Calculated band gap and lattice parameter a for crystals with the Heusler structure

Let us work through a set of 6 crystals with the Heusler structure. Their band gap and lattice parameter a were calculated with VASP at the r2SCAN+D3(BJ) level and are listed below.

```
crystal  band gap (eV)   a (Å)
Ba2AuP             0.9  7.8178
Ca2AuP             0.6  7.0769
LiGaAg2            0.0  6.2407
LiAg2Sb            0.0  6.6564
Sr2AuP             0.8  7.4619
LiAlAg2            0.0  6.2192
```

The lattice parameter a ranges from 6.2192 Å for LiAlAg2 up to 7.8178 Å for Ba2AuP. Now compare band gap with lattice parameter a. On the whole, the crystals with a larger band gap are also the ones whose lattice parameter a is larger. The series Ca2AuP 7.0769 Å, Sr2AuP 7.4619 Å, Ba2AuP 7.8178 Å changes only one element, moving down a group, and the lattice parameter a increases every time.